This table contains calculated values of band gaps for 17 crystals of space group P2/m. The calculations used LDA and were carried out in CP2K 2026.2. Structural relaxation was performed separately, with r2SCAN. Mean atomic mass is listed for reference. It is determined by the formula and not by the calculations.

```
crystal,mean atomic mass (u),band gap (eV)
Sc3AlIn2N6,40,0.87
AlIn5N6,57,0.26
YSc2Al3N6,29,0.61
TiV3O8,27,0.00
Y3Sc2InN6,46,0.44
Si3Sn,51,0.20
Y3Sc2GaN6,43,0.28
Ge3C,57,0.00
V6CN5,32,0.00
YSc4GaN6,35,0.20
Y6ScGaN8,48,0.22
Sc2AlIn3N6,45,0.75
Ti6CN5,31,0.00
Al3Cu2Ag,53,0.00
Y3Sc2BN6,38,0.21
Mg2ZnGe3S6,44,0.00
AlIn3Cu4O8,47,0.41
```

Sorting the entries by band gap does not produce any recognizable order in mean atomic mass. Averaged over the 5 crystals that contain indium, the band gap is 0.55 eV. Averaged over the rest, it is 0.14 eV.